Calculated elastic constant C33, mean nearest-neighbour distance and elastic constant C13 of crystals of space group R3m

The table lists the elastic constant C33, mean nearest-neighbour distance and elastic constant C13 of 13 crystals of space group R3m. The values were calculated with PBEsol in VASP.

```
crystal      C33 (GPa)  mean nearest-neighbour distance (Å)  C13 (GPa)
ZnAlPS           155.2                                2.315       45.8
Al2GaIn2Sb5       92.0                                2.692       26.9
Al2TeC           119.5                                2.143       33.7
MgTe              57.2                                2.788       26.1
GaBP2            281.9                                2.068       49.8
ZnAlAsSe         129.1                                2.429       37.8
MgZnCd2S4        107.7                                2.419       44.1
YScN2            217.5                                2.131       92.5
HfNbC            307.6                                2.195      112.6
Al3GaSbAs3       130.6                                2.494       34.2
Cd4Te2SeS         76.8                                2.655       33.5
Al2SbAs          120.0                                2.518       33.1
Be3CdSe3S        134.9                                2.237       47.2
```

Among these crystals, the mean nearest-neighbour distance is largest for MgTe and smallest for GaBP2. The values are 2.788 Å and 2.068 Å. The table shows a tendency. The larger the mean nearest-neighbour distance, the lower the elastic constant C13, in most cases. ZnAlPS and Al2TeC are an exception. ZnAlPS has the larger mean nearest-neighbour distance (2.315 Å against 2.143 Å). Yet its elastic constant C13 is higher, at 45.8 GPa against 33.7 GPa. The mean nearest-neighbour distance is almost equal for Al2TeC (2.143 Å) and YScN2 (2.131 Å). The elastic constant C13 is not: 33.7 GPa against 92.5 GPa.